VASP was used to calculate effective hole masses at the LAK level for 11 crystals that contain arsenic, and the table reports the values obtained. Mean atomic masses are obtained from the formulas, not from the calculations. These results do not establish that all listed crystals can be made, and some of them exist only on paper.

\begin{tabular}{lrrr}
\hline
crystal & structure & mean atomic mass (u) & hole mass (mₑ) \\
\hline
B3AsO6 & C2 & 20 & 3.20 \\
PbSbAsO6 & P312 & 56 & 0.66 \\
CuSiAsS & R3m & 50 & 0.45 \\
Al3As2P & I-4m2 & 44 & 0.32 \\
Al3SbAsP & P3m1 & 51 & 0.27 \\
Al3InSbAs3 & Ima2 & 68 & 0.25 \\
Al2InAs3 & P3m1 & 66 & 0.24 \\
CsZnAs & P-6m2 & 91 & 0.19 \\
AlInAs2 & P-4m2 & 73 & 0.19 \\
Ga2InB2As5 & I-4m2 & 65 & 0.15 \\
In4SbAsP2 & P-42m & 90 & 0.08 \\
\hline
\end{tabular}

Effective hole mass ranges from 0.08 mₑ for In4SbAsP2 to 3.20 mₑ for B3AsO6. A larger effective hole mass is mostly accompanied by a lower mean atomic mass. The tendency does not hold for PbSbAsO6 compared with Al3As2P. Although the effective hole mass of PbSbAsO6 is larger (0.66 mₑ against 0.32 mₑ), its mean atomic mass, 56 u, is higher than the 44 u of Al3As2P.